Table: density, volume per atom and band gap of crystals of space group I-42m

For 6 crystals of space group I-42m, we calculated the density, volume per atom and band gap with PBE+D3(BJ), using GPAW. The results are collected in the following table. The column with the mean atomic mass needs no calculation, since the formula alone determines it.

```
crystal     density (g/cm³)  volume per atom (Å³)  band gap (eV)  mean atomic mass (u)
CuIO4                   4.9                 14.39          0.000                 42.41
Ge3SnS8                 3.6                 22.82          0.943                 49.42
GeSn3S8                 3.9                 24.48          0.918                 57.10
Mg4TeSe2S               3.3                 26.42          2.554                 51.85
ZnCu2GeTe4              6.0                 26.74          0.000                 96.94
Li2AlGaI8               4.6                 33.82          0.000                 93.82
```

Splitting the table helps here: the 3 crystals that contain sulfur have an average band gap of 1.472 eV, the other crystals one of 0.000 eV. On the whole, a larger band gap tends to come with a lower density.